Crystals of two elements: elastic constant C12 and density of states near the Fermi level

The table below lists the elastic constant C12 and density of states near the Fermi level of 10 crystals of two elements, all calculated with HSE06 in the unnamed code.

```json
[
  {"crystal": "CoSi2", "structure": "fluorite", "C12 (GPa)": 170, "DOS within 0.2 eV of the Fermi level (states/eV per atom)": 0.261},
  {"crystal": "PdSn2", "structure": "fluorite", "C12 (GPa)": 74, "DOS within 0.2 eV of the Fermi level (states/eV per atom)": 0.312},
  {"crystal": "RhSn2", "structure": "fluorite", "C12 (GPa)": 92, "DOS within 0.2 eV of the Fermi level (states/eV per atom)": 0.316},
  {"crystal": "TaN", "structure": "rock salt", "C12 (GPa)": 153, "DOS within 0.2 eV of the Fermi level (states/eV per atom)": 0.318},
  {"crystal": "CoGe2", "structure": "fluorite", "C12 (GPa)": 120, "DOS within 0.2 eV of the Fermi level (states/eV per atom)": 0.368},
  {"crystal": "LaS", "structure": "rock salt", "C12 (GPa)": 26, "DOS within 0.2 eV of the Fermi level (states/eV per atom)": 0.465},
  {"crystal": "Al2Co", "structure": "antifluorite", "C12 (GPa)": 89, "DOS within 0.2 eV of the Fermi level (states/eV per atom)": 0.493},
  {"crystal": "CeS", "structure": "rock salt", "C12 (GPa)": 15, "DOS within 0.2 eV of the Fermi level (states/eV per atom)": 0.631},
  {"crystal": "TaAs", "structure": "rock salt", "C12 (GPa)": 51, "DOS within 0.2 eV of the Fermi level (states/eV per atom)": 0.659},
  {"crystal": "ThBi", "structure": "CsCl type", "C12 (GPa)": 63, "DOS within 0.2 eV of the Fermi level (states/eV per atom)": 0.902}
]
```

The elastic constant C12 spans from 15 GPa for CeS up to 170 GPa for CoSi2. The elastic constant C12 and the density of states near the Fermi level broadly run against each other here: where the first is higher, the second is usually lower. The trend breaks for CoGe2 relative to PdSn2, where a higher elastic constant C12 (120 GPa rather than 74 GPa) comes with a density of states near the Fermi level that is higher, namely 0.368 states/eV per atom rather than 0.312 states/eV per atom. For the 3 crystals that contain cobalt, the mean elastic constant C12 is 126 GPa. The rest of the table averages 68 GPa.